The table lists the maximum atomic spin moment and mean nearest-neighbour distance of 18 films with (001) faces, calculated with PBE in GPAW 26.7.0.

```
crystal,crystal structure,film,max. spin moment of an atom (μB),mean nearest-neighbour distance (Å)
CoCu2(001),I4/mmm,22.5 Å,1.7,2.4971
NiWO4(001),P2/c,5.0 Å,1.6,1.8084
Fe2CoNi(001),Cmcm,8.2 Å,2.9,2.4151
SrCdFeO4(001),–,"12 Å, Cd at the surface",2.7,2.0787
V2Sn3O10(001),–,"8 Å, V at the surface",1.0,1.9187
Ni(001),fcc,7.0 Å,0.8,2.4440
MnSi(001),P2_13,4.5 Å,2.8,2.3623
FeCo4(001),Immm,6.3 Å,2.7,2.4041
Co(001),–,"12 Å, Co at the surface",1.9,2.4662
Fe2Co5(001),–,"12 Å, Fe at the surface",2.8,2.4806
Fe2SiGe(001),P2_1,4.6 Å,2.0,2.3464
MnGaGe(001),P4/nmm,17.6 Å,2.2,2.5788
Mn2Fe3(001),–,"7 Å, Mn at the surface",3.4,2.4587
MnS2(001),Pa-3,5.5 Å,2.9,2.2465
MnGe(001),P2_13,9.5 Å,3.0,2.4521
Fe(001),bcc,5.7 Å,2.9,2.4510
Co2Ir(001),C2/c,10.4 Å,1.8,2.5248
Fe2Au3(001),–,"10 Å, Fe at the surface",3.0,2.7443
```

Of the crystals in the table, Mn2Fe3(001) has the largest maximum atomic spin moment (3.4 μB) and Ni(001) the smallest maximum atomic spin moment (0.8 μB). The maximum atomic spin moment and the mean nearest-neighbour distance show no clear relation in this set. The 8 crystals that contain iron have a mean maximum atomic spin moment of 2.8 μB, compared with 2.0 μB for the others.